**Computed density, formation energy and density of states near the Fermi level across crystals of four elements**

Using the unnamed code and r2SCAN+SOC, we calculated the density, formation energy and density of states near the Fermi level of 11 crystals of four elements, and the table that follows lists them for each crystal. The calculations cannot tell us whether each of these crystals can be made, and a few of them exist only on paper.

```
crystal,structure,density (g/cm³),formation energy (eV/atom),DOS within 0.2 eV of the Fermi level (states/eV per atom)
Zr2TaWN2,P4mm,10.78,-0.5363,0.79
TiTaAl5Mo,P4/mmm,6.07,-0.2945,0.53
PtPbTeSe,P4/mmm,10.24,-0.0775,0.44
HfTaVC3,Imm2,11.37,-0.7612,0.38
ZrTaVN3,P-6,9.15,-1.2789,0.36
ZrHf2WN4,P3m1,12.65,-1.3569,0.32
HfTaVN3,P-6,11.42,-1.2683,0.32
HfTaNbC3,Imm2,11.71,-0.8777,0.28
Nb2W2CN3,P3m1,11.95,-0.6951,0.26
TaWCN,Pmm2,15.30,-0.7341,0.06
Ta2NbVN4,Pmm2,11.34,-1.2930,0.05
```

As for the density of states near the Fermi level, the two ends of the range are marked by Zr2TaWN2 with 0.79 states/eV per atom and by Ta2NbVN4 with 0.05 states/eV per atom. On the whole, the density falls as the density of states near the Fermi level rises: where the density of states near the Fermi level is higher, the density is usually lower. You can see an exception in ZrHf2WN4 and Ta2NbVN4: ZrHf2WN4 has the higher density of states near the Fermi level of the two, 0.32 states/eV per atom compared with 0.05 states/eV per atom, and still its density (12.65 g/cm³) is higher than that of Ta2NbVN4 (11.34 g/cm³). A mean density of states near the Fermi level of 0.20 states/eV per atom is found for the 3 crystals that contain niobium, against 0.40 states/eV per atom for all the others.